# Crystals that contain tin and their mean nearest-neighbour distance and minimum direct gap

We calculated the mean nearest-neighbour distance and minimum direct gap of 11 crystals that contain tin. The method was optB88-vdW. The calculations ran in CP2K. The column with the mean atomic mass needs no calculation. The formula determines it. Not every crystal here has been made. These calculations cannot tell which ones can be. Some are known only from calculations.

<table>
<tr><th>crystal</th><th>mean nearest-neighbour distance (Å)</th><th>mean atomic mass (u)</th><th>minimum direct gap (eV)</th></tr>
<tr><td>Sr2HfSnO6 (C2/m)</td><td>2.1637</td><td>56.84</td><td>3.903</td></tr>
<tr><td>Si3SnO8 (C2/m)</td><td>1.8198</td><td>27.58</td><td>3.037</td></tr>
<tr><td>Si2GeSnO8 (Imm2)</td><td>1.8188</td><td>31.29</td><td>2.192</td></tr>
<tr><td>HfSnO4 (Cmmm)</td><td>2.0858</td><td>60.20</td><td>2.131</td></tr>
<tr><td>ZrHfSn2O8 (Pmmm)</td><td>2.0914</td><td>52.93</td><td>1.688</td></tr>
<tr><td>Ba3HfSn2O9 (P4/mmm)</td><td>2.2677</td><td>64.79</td><td>1.379</td></tr>
<tr><td>SnS2 (CdI2 type)</td><td>2.6293</td><td>60.94</td><td>1.068</td></tr>
<tr><td>PtSn2Se3S3 (Cm)</td><td>2.5705</td><td>85.07</td><td>1.005</td></tr>
<tr><td>ZnSnSeS (P-6m2)</td><td>2.5347</td><td>73.78</td><td>0.879</td></tr>
<tr><td>SnSeS (P2_1/m)</td><td>2.6810</td><td>76.58</td><td>0.810</td></tr>
<tr><td>Sn3Se5S (P3m1)</td><td>2.7560</td><td>87.01</td><td>0.491</td></tr>
</table>

As a rule, a larger minimum direct gap goes with a lower mean atomic mass in this table. Not every pair follows the trend. For Sr2HfSnO6, the minimum direct gap is 3.903 eV and the mean atomic mass is 56.84 u. For Si2GeSnO8, they are 2.192 eV and 31.29 u. So Sr2HfSnO6 has the larger minimum direct gap but the higher mean atomic mass. Group the crystals by whether they contain sulfur. There are 5 that do, with a mean minimum direct gap of 0.851 eV. The others have a mean minimum direct gap of 2.388 eV. The minimum direct gap ranges from 0.491 eV for Sn3Se5S to 3.903 eV for Sr2HfSnO6.